## A comparison of density and volume per atom across crystals that contain palladium

The table below lists the density and volume per atom of 9 crystals that contain palladium, as calculated with PBE in the unnamed plane-wave code. Unlike the other quantities, the mean atomic mass is not calculated but derived from the chemical formula.

```
crystal     structure  density (g/cm³)  mean atomic mass (u)  volume per atom (Å³)
Be3Pd2S          R-3m             5.42                 45.32                 13.88
Al4NiPd3        Im-3m             7.19                 60.74                 14.02
Pd2Ru     cubic Laves            11.17                104.64                 15.55
AuPd2          P4/nmm            13.20                136.60                 17.18
Nb2PdS2         P-3m1             6.30                 71.27                 18.78
Pd3PtSe8        P-3m1             7.59                 95.51                 20.88
PdRu5Si         F-43m             6.72                 91.41                 22.58
PdGe6           P-3m1             5.59                 77.46                 23.02
NbPdSe3         P-6m2             5.37                 87.25                 26.96
```

- Of the crystals listed, AuPd2 has the highest density, at 13.20 g/cm³, and NbPdSe3 the lowest density, at 5.37 g/cm³.
- A higher mean atomic mass is, for the most part, accompanied by a higher density.
- NbPdSe3 departs from this tendency. Its mean atomic mass is higher than that of Al4NiPd3 (87.25 u against 60.74 u), yet its density is lower (5.37 g/cm³ against 7.19 g/cm³).
- NbPdSe3 has the heavier atoms yet the lower density. This is explained by its volume per atom, 26.96 Å³ as opposed to 14.02 Å³ for Al4NiPd3, since density is simply the mean atomic mass over the volume per atom.